## Crystals that contain cobalt, calculated density, mean nearest-neighbour distance and net spin moment per atom

The table below lists the density, mean nearest-neighbour distance and net spin moment per atom of 13 crystals that contain cobalt, calculated with PBEsol in the unnamed code.

| crystal | structure | density (g/cm³) | mean nearest-neighbour distance (Å) | net moment per atom (μB) |
|---|---|---|---|---|
| ThCoAu | P6_3/mmc | 13.3 | 2.70 | 0.3 |
| TaCo | CsCl type | 14.2 | 2.63 | 0.8 |
| CoCuAg2 | Heusler | 10.1 | 2.62 | 0.4 |
| Fe2CoPb | F-43m | 11.6 | 2.60 | 1.4 |
| AlCoCuIr | I-4m2 | 11.5 | 2.59 | 0.4 |
| CoCu2Ag | P2 | 9.7 | 2.54 | 0.4 |
| TiNb5Co8Ag2 | P2/m | 9.2 | 2.48 | 0.3 |
| Co3Ir | P-6m2 | 13.2 | 2.47 | 1.2 |
| Fe4Co3Rh | P4/mmm | 9.1 | 2.45 | 2.2 |
| TaAl2Co3 | Cm | 9.1 | 2.44 | 0.1 |
| Cs2NaCoF6 | R-3m | 4.6 | 2.20 | 0.4 |
| In2Co6CN | Fm-3m | 9.3 | 2.05 | 0.4 |
| Lu2TiCoO6 | Fm-3m | 8.7 | 2.02 | 0.1 |

In most cases, the crystals with the higher density also showed the larger mean nearest-neighbour distance. The trend did not hold for Co3Ir compared with CoCuAg2. Although Co3Ir had the higher density (13.2 g/cm³ versus 10.1 g/cm³), its mean nearest-neighbour distance (2.47 Å) was smaller than that of CoCuAg2 (2.62 Å). The upper end of the mean nearest-neighbour distance range was 2.70 Å, for ThCoAu. The lower end was 2.02 Å, for Lu2TiCoO6.